Crystals that contain calcium: volume per atom, formation energy and shear modulus

Here we turn to 11 crystals that contain calcium. Their volume per atom, formation energy and shear modulus, as calculated with PET-OMat-S in UPET 0.3.1, are listed in the table that follows. The mean atomic mass in the table is not a result of the calculations but follows directly from the formula.

| crystal | volume per atom (Å³) | mean atomic mass (u) | formation energy (eV/atom) | shear modulus (GPa) |
|---|---|---|---|---|
| CaLa5 (C2/m) | 37.998 | 122.44 | 0.028 | 11.82 |
| Ca2MgCdPd (Imm2) | 26.015 | 64.66 | -0.453 | 14.20 |
| SrCa (R-3m) | 48.347 | 63.85 | 0.025 | 6.10 |
| Ca3GeAs (Pm-3m) | 33.408 | 53.56 | -0.516 | 20.00 |
| SrCaZn4P4 (C2/m) | 20.201 | 51.31 | -0.701 | 41.49 |
| Ca3SeC (Pm-3m) | 24.254 | 42.24 | -0.581 | 42.22 |
| CaEuAl8 (Cmmm) | 21.250 | 40.79 | -0.247 | 21.75 |
| CaLiAs (P-6m2) | 21.730 | 40.65 | -0.909 | 26.40 |
| Ca6AsPN2 (P4/mmm) | 21.375 | 37.44 | -1.078 | 53.28 |
| CaMg2Al2 (Cm) | 24.481 | 28.53 | -0.067 | 17.89 |
| CaP2C (R-3m) | 27.491 | 28.51 | -0.072 | 6.02 |

The volume per atom is largest for SrCa, where it reaches 48.347 Å³, and smallest for SrCaZn4P4, where it comes to 20.201 Å³. In most cases, a crystal with a higher shear modulus has a smaller volume per atom, though this should be read as a tendency rather than a strict rule. Ca3SeC is one case that doesn't fit. Its shear modulus of 42.22 GPa is higher than the 21.75 GPa of CaEuAl8. Its volume per atom of 24.254 Å³ is larger than the 21.250 Å³ of CaEuAl8. A further exception appears when we compare CaLa5 with CaP2C. Although CaLa5 has a higher shear modulus than CaP2C, 11.82 GPa as opposed to 6.02 GPa, its volume per atom is larger, at 37.998 Å³ compared with 27.491 Å³. Although the shear modulus of SrCa, 6.10 GPa, is close to that of CaP2C, 6.02 GPa, the volume per atom of the two is clearly different: 48.347 Å³ against 27.491 Å³.